Results for oxygen vacancies in crystals that contain oxygen: outward shift of the neighbours, maximum shift of a host atom and defect formation energy

For 13 oxygen vacancies in crystals that contain oxygen, the outward shift of the neighbours, maximum shift of a host atom and defect formation energy were calculated with MACE-MPA-0, using MACE. The results are collected in the following table.

```json
[
  {"crystal": "Si3SnO8", "crystal structure": "Cmmm", "defect": "O vacancy (next to 3 Si), cell of 23 atoms", "mean outward shift of neighbours (Å)": 0.17, "max. shift of a host atom (Å)": 0.249, "defect formation energy (eV)": 6.47},
  {"crystal": "Si2GeO6", "crystal structure": "C2", "defect": "O vacancy (site 1 of 3), cell of 35 atoms", "mean outward shift of neighbours (Å)": -0.30, "max. shift of a host atom (Å)": 0.480, "defect formation energy (eV)": 4.72},
  {"crystal": "ZrHf2TiO8", "crystal structure": "Pm", "defect": "O vacancy (site 6 of 8), cell of 23 atoms", "mean outward shift of neighbours (Å)": 0.08, "max. shift of a host atom (Å)": 0.211, "defect formation energy (eV)": 5.86},
  {"crystal": "SrGeO3", "crystal structure": "cubic perovskite", "defect": "O vacancy, cell of 39 atoms", "mean outward shift of neighbours (Å)": 0.03, "max. shift of a host atom (Å)": 0.203, "defect formation energy (eV)": 4.10},
  {"crystal": "Ba2NaTa3O9", "crystal structure": "P-3m1", "defect": "O vacancy (5-fold site), cell of 29 atoms", "mean outward shift of neighbours (Å)": -0.18, "max. shift of a host atom (Å)": 0.315, "defect formation energy (eV)": 6.01},
  {"crystal": "ZnSiO3", "crystal structure": "C2/m", "defect": "O vacancy (2-fold site), cell of 29 atoms", "mean outward shift of neighbours (Å)": -0.03, "max. shift of a host atom (Å)": 0.105, "defect formation energy (eV)": 6.43},
  {"crystal": "Ba2NbSnO6", "crystal structure": "P4/mmm", "defect": "O vacancy (next to 1 Nb and 1 Sn), cell of 29 atoms", "mean outward shift of neighbours (Å)": -0.34, "max. shift of a host atom (Å)": 0.675, "defect formation energy (eV)": 4.61},
  {"crystal": "Na3LiAl4O8", "crystal structure": "C2", "defect": "O vacancy (site 3 of 4), cell of 31 atoms", "mean outward shift of neighbours (Å)": -0.23, "max. shift of a host atom (Å)": 0.577, "defect formation energy (eV)": 6.55},
  {"crystal": "MgZn3O4", "crystal structure": "Cm", "defect": "O vacancy (site 4 of 8), cell of 31 atoms", "mean outward shift of neighbours (Å)": -0.16, "max. shift of a host atom (Å)": 0.248, "defect formation energy (eV)": 4.84},
  {"crystal": "CsClO4", "crystal structure": "F-43m", "defect": "O vacancy, cell of 23 atoms", "mean outward shift of neighbours (Å)": -0.77, "max. shift of a host atom (Å)": 0.772, "defect formation energy (eV)": 0.47},
  {"crystal": "Cu5Ag3O4", "crystal structure": "Cm", "defect": "O vacancy (next to 4 Cu), cell of 23 atoms", "mean outward shift of neighbours (Å)": -0.33, "max. shift of a host atom (Å)": 0.350, "defect formation energy (eV)": 2.80},
  {"crystal": "MgZnO2", "crystal structure": "P3m1", "defect": "O vacancy (next to 3 Mg and 1 Zn), cell of 35 atoms", "mean outward shift of neighbours (Å)": -0.10, "max. shift of a host atom (Å)": 0.369, "defect formation energy (eV)": 5.90},
  {"crystal": "ZnCdSiO4", "crystal structure": "I2_12_12_1", "defect": "O vacancy (site 1 of 2), cell of 27 atoms", "mean outward shift of neighbours (Å)": -0.06, "max. shift of a host atom (Å)": 0.572, "defect formation energy (eV)": 4.93}
]
```

The values of the maximum shift of a host atom spanned the range between the O vacancy in ZnSiO3, with 0.105 Å, and the O vacancy in CsClO4, with 0.772 Å. Crystals with a larger maximum shift of a host atom tended to have a smaller outward shift of the neighbours. One exception was the O vacancy in Si3SnO8: its maximum shift of a host atom was larger than that of the O vacancy in ZnSiO3 (0.249 Å against 0.105 Å), yet its outward shift of the neighbours, 0.17 Å, was larger than the -0.03 Å of the O vacancy in ZnSiO3. Only neutral defects were considered, with energies defined for exchange of atoms with the pure elements.